**Calculated density of states near the Fermi level and mean nearest-neighbour distance of films that contain zirconium**

The table below holds the density of states near the Fermi level and mean nearest-neighbour distance of 18 films that contain zirconium, obtained from PBEsol calculations performed in Quantum ESPRESSO 7.5.

```
crystal           crystal structure                     film  DOS within 0.2 eV of the Fermi level (states/eV per atom)  mean nearest-neighbour distance (Å)
Zr2Ti2C3N(11-20)               R-3m                    6.3 Å                                                      0.455                                2.057
ZrTi3N4(110)                 P4/mmm                    6.5 Å                                                      0.371                                2.060
Zr2Ti3N5(001)                  C2/m                   14.6 Å                                                      0.445                                2.073
Zr2HfCN2(10-10)               P-3m1                    5.6 Å                                                      0.561                                2.081
Zr2VCN2(010)                   Imm2                    4.5 Å                                                      0.562                                2.102
ZrNbCN(11-20)                  P3m1                    6.2 Å                                                      0.526                                2.102
ZrTiN2(010)                    Pmmn                    4.4 Å                                                      0.488                                2.112
ZrHf2CN(11-20)                  R3m                    6.5 Å                                                      0.809                                2.116
Zr4CN3(010)                    C2/m                    4.9 Å                                                      0.477                                2.214
ZrIr2MoSi2(100)              Pmn2_1                    7.6 Å                                                      0.733                                2.429
ZrNbP(001)                     Pnma                    4.1 Å                                                      0.807                                2.539
ZrTiSi2Ge2(110)                F222                    4.3 Å                                                      0.524                                2.543
ZrHfSi2(010)                 Pmc2_1                   15.7 Å                                                      0.570                                2.560
ZrSi(010)                      Cmcm                    9.9 Å                                                      0.916                                2.639
Zr2Rh(101)                   I4/mcm                    8.4 Å                                                      1.240                                2.655
Zr2GaSb(010)                   Amm2                    3.9 Å                                                      1.300                                2.746
ZrTa2(100)                   I4/mmm                    6.7 Å                                                      1.517                                2.760
ZrAu2(110)                        –  10 Å, Au at the surface                                                      0.483                                2.854
```

ZrAu2(110) has the largest mean nearest-neighbour distance in the table at 2.854 Å, while Zr2Ti2C3N(11-20) has the smallest at 2.057 Å. A higher density of states near the Fermi level mostly goes with a larger mean nearest-neighbour distance. ZrHf2CN(11-20) departs from this trend: its density of states near the Fermi level of 0.809 states/eV per atom exceeds the 0.483 states/eV per atom of ZrAu2(110), yet its mean nearest-neighbour distance of 2.116 Å is smaller than the 2.854 Å of ZrAu2(110). A nearly equal density of states near the Fermi level does not imply a similar mean nearest-neighbour distance: ZrTiN2(010) and ZrAu2(110) show 0.488 states/eV per atom and 0.483 states/eV per atom, but 2.112 Å and 2.854 Å.